# Table of band gaps: crystals of space group Cm

This table holds calculated band gaps for 8 crystals of space group Cm. The method is PBE, and the program is GPAW. Structures were relaxed beforehand with PBEsol. The mean atomic mass is not a calculated result. It follows from the formula. Calculations of this kind leave open whether all these crystals can be made. Some of them exist only on paper.

```
crystal         mean atomic mass (u)  band gap (eV)
Hg6TeSe2S3                       132           0.00
CdHgS2                            94           0.34
ZnPbS2                            84           1.09
MnHgS2                            80           0.57
Zn4Be2Te3Se3                      75           1.46
Zn3Al2GaIn3O12                    41           1.61
Al2AsP                            40           1.44
MgZnGe2O6                         33           1.90
```

As mean atomic mass rises, band gap mostly falls. Compare ZnPbS2 with MnHgS2. With 84 u, ZnPbS2 has the higher mean atomic mass (against 80 u), yet its band gap of 1.09 eV is larger than the 0.57 eV of MnHgS2. The band gap is largest for MgZnGe2O6, at 1.90 eV, and smallest for Hg6TeSe2S3, at 0.00 eV.